Calculations with r2SCAN in VASP gave the density of states near the Fermi level and mean nearest-neighbour distance of the 14 crystals that contain silicon in this table. The formula alone fixes the mean atomic mass, so it is not a result of the calculations.

| crystal | DOS within 0.2 eV of the Fermi level (states/eV per atom) | mean nearest-neighbour distance (Å) | mean atomic mass (u) |
|---|---|---|---|
| Hf3Si2 (P4/mbm) | 0.611 | 2.6193 | 118.33 |
| La2AlSi (Amm2) | 0.712 | 2.8915 | 83.22 |
| HfNbSi2 (R-3m) | 0.542 | 2.5991 | 81.89 |
| Si2Ge5Sn3 (R3m) | 0.041 | 2.5131 | 77.54 |
| NiIrSi2 (Pmn2_1) | 0.156 | 2.3515 | 76.77 |
| SiSn (Iba2) | 0.154 | 2.4849 | 73.40 |
| Zr2TaNbSi4 (P2/m) | 0.558 | 2.6064 | 71.08 |
| PdSi (I-4m2) | 0.505 | 2.5017 | 67.25 |
| ZrTi2WSi4 (Pmmm) | 0.575 | 2.5862 | 60.39 |
| PdSi2 (fluorite) | 0.276 | 2.4987 | 54.20 |
| FePdSi4 (R-3m) | 0.300 | 2.3030 | 45.77 |
| NiSi (rock salt) | 0.557 | 2.3521 | 43.39 |
| Al3Co4Si (R3) | 0.759 | 2.3141 | 43.10 |
| VSi4C5 (R3m) | 0.118 | 1.8904 | 22.33 |

Where the mean nearest-neighbour distance is larger, the mean atomic mass tends to be higher as well. The tendency does not hold for ZrTi2WSi4 against NiIrSi2. With a mean nearest-neighbour distance of 2.5862 Å against 2.3515 Å, ZrTi2WSi4 still has a mean atomic mass of 60.39 u, which is lower than the 76.77 u of NiIrSi2.

The tendency fails for Zr2TaNbSi4 and Si2Ge5Sn3 too. With 2.6064 Å against 2.5131 Å, the mean nearest-neighbour distance of Zr2TaNbSi4 is larger, yet its mean atomic mass, 71.08 u, is lower than the 77.54 u found for Si2Ge5Sn3. La2AlSi has the largest mean nearest-neighbour distance in the table, 2.8915 Å. VSi4C5 has the smallest mean nearest-neighbour distance, 1.8904 Å.